For 7 crystals of space group P4/mmm, the c-axis Drude plasma energy and density were calculated with PBEsol using the unnamed plane-wave code. The values are given below.

```
crystal   c-axis Drude plasma energy (eV)  density (g/cm³)
TiTaIr2                             4.150             16.9
Ga2CuIr                             5.554             12.2
TaAl                                6.574             10.5
CoNiSi2                             5.109              6.8
Al3Ni2Ru                            3.703              6.7
ZrVGe2                              3.376              6.7
MgZn2Cu                             7.502              6.2
```

In this set of crystals, c-axis Drude plasma energy and density do not appear to be related in any clear way.